### Table of substitution energy, change in volume per atom and distance to the site's neighbours for palladium-doped crystals

Calculations with r2SCAN in VASP gave the substitution energy, change in volume per atom and distance to the site's neighbours listed here for 8 palladium-doped crystals.

```
crystal     crystal structure                      defect  substitution energy (eV)  change in volume (%)  mean distance to neighbours (Å)
InCu2Ag3                P-6m2  Pd-doped, cell of 24 atoms                      -0.3                -0.839                             2.90
Zr2Rh                  I4/mcm  Pd-doped, cell of 24 atoms                       0.3                -0.117                             2.83
Co2NiS4                spinel  Pd-doped, cell of 28 atoms                       0.6                 1.988                             2.29
Ga2CuAgSe4                I-4  Pd-doped, cell of 32 atoms                       0.9                 0.891                             2.51
InAs              zinc blende  Pd-doped, cell of 32 atoms                       1.9                -1.330                             2.46
CdSe                 wurtzite  Pd-doped, cell of 36 atoms                       2.4                -0.960                             2.53
LiTaO3                    R3c  Pd-doped, cell of 40 atoms                       5.6                 2.331                             2.34
HfTiO4                   Pmma  Pd-doped, cell of 24 atoms                       9.6                 0.570                             2.01
```

Of all entries, Pd-doped InCu2Ag3 has the largest distance to the site's neighbours (2.90 Å) and Pd-doped HfTiO4 the smallest (2.01 Å). A higher substitution energy is, as a rule, accompanied by a smaller distance to the site's neighbours. Pd-doped CdSe and Pd-doped Co2NiS4 go against this tendency. The substitution energy of Pd-doped CdSe is higher (2.4 eV against 0.6 eV), yet its distance to the site's neighbours is larger: 2.53 Å against 2.29 Å.

The defects are in the neutral charge state, and their energies are given for exchange of atoms with the pure elements.